The table lists the maximum atomic spin moment and maximum gap near the Fermi level of 9 nitrogen-doped crystals that contain oxygen, calculated with PBEsol in GPAW.

| crystal | crystal structure | defect | max. spin moment of an atom (μB) | max. gap near the Fermi level (eV) |
|---|---|---|---|---|
| GeO2 | rutile | N-doped, cell of 24 atoms | 0.3 | 0.6 |
| MnP2O6 | P-31m | N-doped, cell of 27 atoms | 4.4 | 0.7 |
| Bi2SeO2 | I4/mmm | N-doped, cell of 25 atoms | 0.1 | 0.7 |
| Zn4SiGeO8 | P3m1 | N-doped, cell of 28 atoms | 0.2 | 1.5 |
| MgZnO2 | C2/m | N-doped, cell of 32 atoms | 0.1 | 1.9 |
| SiGeO4 | P2_1 | N-doped, cell of 24 atoms | 0.3 | 2.5 |
| ZrO2 | P4_2/nmc | N-doped, cell of 24 atoms | 0.2 | 2.7 |
| HfSi3O8 | C2 | N-doped, cell of 24 atoms | 0.3 | 3.8 |
| SiO2 | P1 | N-doped, cell of 24 atoms | 0.3 | 4.0 |

The maximum atomic spin moment does not follow the maximum gap near the Fermi level in any clear way here. Averaged over the 4 crystals that contain silicon, the maximum gap near the Fermi level is 3.0 eV, against 1.3 eV for the others. The maximum gap near the Fermi level is largest for N-doped SiO2 and smallest for N-doped GeO2, at 4.0 eV and 0.6 eV.